The interlayer binding energy and minimum direct gap in this table were calculated for 12 sheets that contain selenium with r2SCAN+D3(BJ). The calculations were run in GPAW 26.7.0.

\begin{tabular}{lrrr}
\hline
crystal & form & binding energy of the two layers (J/m²) & minimum direct gap (eV) \\
\hline
SnSeS & parallel, S over Se & 0.17 & 1.4 \\
BiSbTe2Se & parallel, Te over Se & 0.31 & 0.7 \\
Sb2TeSe2 & parallel, Se over Te & 0.33 & 0.7 \\
Bi2Te2Se & turned 180°, Te over Se & 0.17 & 0.9 \\
GaSe & parallel, Se over Se & 0.16 & 2.3 \\
Al2SeS & parallel, Se over a hollow & 0.24 & 2.9 \\
GaInTeSe & parallel, Te over In & 0.24 & 1.5 \\
BiSbSe3 & turned 180°, Se over a deeper Se & 0.31 & 0.7 \\
In2SeS & parallel, S over Se & 0.15 & 1.8 \\
Ga2TeSe & parallel, Te over a hollow & 0.25 & 1.4 \\
SnSe2 & parallel, Se over a deeper Se & 0.28 & 1.3 \\
GaInSeS & parallel, Se over S & 0.16 & 1.8 \\
\hline
\end{tabular}

For the 3 crystals in the table that contain antimony, the mean minimum direct gap comes to 0.7 eV. The remaining crystals have a mean of 1.7 eV. In general, the interlayer binding energy tends to be lower where the minimum direct gap is larger, though not in every case. For Al2SeS (minimum direct gap 2.9 eV, interlayer binding energy 0.24 J/m²) and In2SeS (minimum direct gap 1.8 eV, interlayer binding energy 0.15 J/m²), the tendency fails: the larger minimum direct gap belongs to Al2SeS, yet its interlayer binding energy is higher.